# Computed effective electron mass, mean nearest-neighbour distance and basal-plane phonon-limited electron mobility at 300 K of crystals that contain barium

The table holds calculated effective electron mass, mean nearest-neighbour distance and basal-plane phonon-limited electron mobility at 300 K. It covers 6 crystals that contain barium. The method is r2SCAN, and the program is VASP. Mobilities combine HSE06 bands (VASP) with GGA electron–phonon couplings (Quantum ESPRESSO).

| crystal | electron mass (mₑ) | mean nearest-neighbour distance (Å) | basal-plane phonon-limited electron mobility at 300 K (cm²/(V s)) |
|---|---|---|---|
| BaMg2Sb2 (P-3m1) | 0.342 | 3.03 | 126 |
| Ba2AuN (R3m) | 0.444 | 2.93 | 139 |
| BaSbH (R3m) | 0.391 | 2.19 | 52 |
| BaTaNO2 (P4mm) | 0.513 | 2.13 | 79 |
| BaAsH (R3m) | 0.423 | 2.00 | 42 |
| BaPH (R3m) | 0.447 | 1.91 | 40 |

The basal-plane phonon-limited electron mobility at 300 K ranges from 40 cm²/(V s) for BaPH to 139 cm²/(V s) for Ba2AuN. A larger mean nearest-neighbour distance tends to go with a higher basal-plane phonon-limited electron mobility at 300 K. Compare BaMg2Sb2 with Ba2AuN. The mean nearest-neighbour distance of BaMg2Sb2, 3.03 Å, is larger than the 2.93 Å of Ba2AuN. The basal-plane phonon-limited electron mobility at 300 K of BaMg2Sb2, 126 cm²/(V s), is lower than the 139 cm²/(V s) of Ba2AuN. This goes against the tendency. The 3 crystals that contain hydrogen have a mean basal-plane phonon-limited electron mobility at 300 K of 45 cm²/(V s). The others have a mean of 115 cm²/(V s).